Calculated net spin moment per atom outside the frozen 4f shells and formation energy of crystals of space group Amm2

The table reports net spin moment per atom outside the frozen 4f shells and formation energy for 8 crystals of space group Amm2. These values were not measured but calculated, with PBE in VASP.

| crystal | net moment per atom, without frozen 4f (μB) | formation energy (eV/atom) |
|---|---|---|
| TmAlCo | 0.085 | -0.407 |
| Sm2Mn3Si6 | 0.372 | -0.379 |
| DyAlFe | 0.534 | -0.296 |
| La2TbMn3Ge7 | 0.000 | -0.443 |
| TmAlFe | 0.517 | -0.329 |
| ErAlFe | 0.521 | -0.319 |
| TbFeNi2Sn2 | 0.146 | -0.322 |
| DyMn3Rh3As4 | 0.000 | -0.474 |

The formation energy is highest for DyAlFe (-0.296 eV/atom) and lowest for DyMn3Rh3As4 (-0.474 eV/atom). In most cases, the net spin moment per atom outside the frozen 4f shells is larger where the formation energy is higher. One deviation is seen for TbFeNi2Sn2 compared with Sm2Mn3Si6: the formation energy is higher for TbFeNi2Sn2 (-0.322 eV/atom) than for Sm2Mn3Si6 (-0.379 eV/atom), whereas the net spin moment per atom outside the frozen 4f shells of TbFeNi2Sn2 (0.146 μB) is smaller than that of Sm2Mn3Si6 (0.372 μB). The 4 crystals that contain iron have a mean formation energy of -0.317 eV/atom, compared with -0.426 eV/atom for the remaining crystals. A similar formation energy does not imply a similar net spin moment per atom outside the frozen 4f shells, as shown by ErAlFe (-0.319 eV/atom, 0.521 μB) and TbFeNi2Sn2 (-0.322 eV/atom, 0.146 μB).